**Crystals of space group P2/m that contain boron: lattice parameter a, lattice parameter b, bulk modulus and Young's modulus**

Below, the table shows the lattice parameter a, lattice parameter b, bulk modulus and Young's modulus of 6 crystals of space group P2/m that contain boron, as we calculate them with PET-OMat-S in UPET 0.3.1.

```
crystal  a (Å)  b (Å)  bulk modulus (GPa)  Young's modulus (GPa)
MnCrB8   4.702   2.84               261.4                    536
CrFeB8   4.671   2.88               256.8                    501
CrCoB8   4.679   2.91               251.0                    410
CrNiB8   4.742   2.91               248.3                    411
MnMoB8   4.842   2.92               234.4                    499
MnWB8    4.850   2.92               238.3                    477
```

The lattice parameter a and the bulk modulus mostly move in opposite directions: a larger lattice parameter a usually comes with a lower bulk modulus. Compared with CrFeB8, MnCrB8 goes against the trend. It has a larger lattice parameter a, 4.702 Å instead of 4.671 Å, and still its bulk modulus of 261.4 GPa is higher than the 256.8 GPa of CrFeB8.